## On the effective electron mass, mean nearest-neighbour distance and formation energy of crystals of space group Pm

Here we turn to 10 crystals of space group Pm. Their effective electron mass, mean nearest-neighbour distance and formation energy, as listed in the table, come from calculations with PBEsol performed in Quantum ESPRESSO 7.5.

```
crystal,electron mass (mₑ),mean nearest-neighbour distance (Å),formation energy (eV/atom)
Al3GaAs2P2,0.20,2.389,-0.46
LiCuBrCl,0.28,2.338,-1.06
ScInN2,0.38,2.248,-0.95
Zr2TiPb3O9,0.33,2.045,-2.49
Sc3Al3GaBN8,0.32,1.845,-1.25
Zr2HfSi3N8,1.11,1.839,-1.16
ZnAl2SiN4,0.31,1.813,-1.14
ZrHfSi3GeN8,1.04,1.808,-0.99
Na2TeH2O,0.43,1.662,-0.85
CsNaH2O2,0.49,1.510,-1.29
```

A larger effective electron mass generally goes along with a smaller mean nearest-neighbour distance in this table. A comparison of ScInN2 with ZnAl2SiN4 runs the other way. With 0.38 mₑ against 0.31 mₑ, the effective electron mass of ScInN2 is larger, while its mean nearest-neighbour distance, 2.248 Å against 1.813 Å, is larger. Averaged over the 3 crystals that contain zirconium, the effective electron mass is 0.83 mₑ, whereas the others average 0.34 mₑ. The largest effective electron mass in the table, 1.11 mₑ, belongs to Zr2HfSi3N8, whereas Al3GaAs2P2 has the smallest, 0.20 mₑ.